# Computed net spin moment per atom, density of states near the Fermi level and work function for films with (110) faces that contain platinum

Here are the calculated net spin moment per atom, density of states near the Fermi level and work function of 7 films with (110) faces that contain platinum. Method: LDA, run in SIESTA. Before the calculations, the structures were relaxed with PBE.

```json
[
  {"crystal": "Al2CoPt(110)", "crystal structure": "P4/mmm", "film": "8.5 Å", "net moment per atom (μB)": 0.000, "DOS within 0.2 eV of the Fermi level (states/eV per atom)": 0.512, "work function (eV)": 4.97},
  {"crystal": "FeHgPt2(110)", "crystal structure": "P4/mmm", "film": "4.1 Å", "net moment per atom (μB)": 0.978, "DOS within 0.2 eV of the Fermi level (states/eV per atom)": 0.812, "work function (eV)": 5.00},
  {"crystal": "Fe3Co2Pt(110)", "crystal structure": "P4/mmm", "film": "5.9 Å", "net moment per atom (μB)": 2.085, "DOS within 0.2 eV of the Fermi level (states/eV per atom)": 0.939, "work function (eV)": 4.92},
  {"crystal": "FeNiPt2(110)", "crystal structure": "P4/mmm", "film": "7.7 Å", "net moment per atom (μB)": 1.103, "DOS within 0.2 eV of the Fermi level (states/eV per atom)": 1.401, "work function (eV)": 5.26},
  {"crystal": "Ni3Pt(110)", "crystal structure": "C2/m", "film": "8.8 Å", "net moment per atom (μB)": 0.627, "DOS within 0.2 eV of the Fermi level (states/eV per atom)": 1.716, "work function (eV)": 5.10},
  {"crystal": "NiPt(110)", "crystal structure": "P4/mmm", "film": "3.8 Å", "net moment per atom (μB)": 0.607, "DOS within 0.2 eV of the Fermi level (states/eV per atom)": 1.770, "work function (eV)": 5.43},
  {"crystal": "Ni5Pt(110)", "crystal structure": "Pmmm", "film": "8.4 Å", "net moment per atom (μB)": 0.633, "DOS within 0.2 eV of the Fermi level (states/eV per atom)": 1.828, "work function (eV)": 5.46}
]
```

In most cases, the crystal with the larger work function also has the higher density of states near the Fermi level. Al2CoPt(110) is an exception. Its work function is larger than that of Fe3Co2Pt(110) (4.97 eV against 4.92 eV), but its density of states near the Fermi level is lower (0.512 states/eV per atom against 0.939 states/eV per atom). The mean work function is 5.31 eV for the 4 crystals that contain nickel and 4.96 eV for the rest.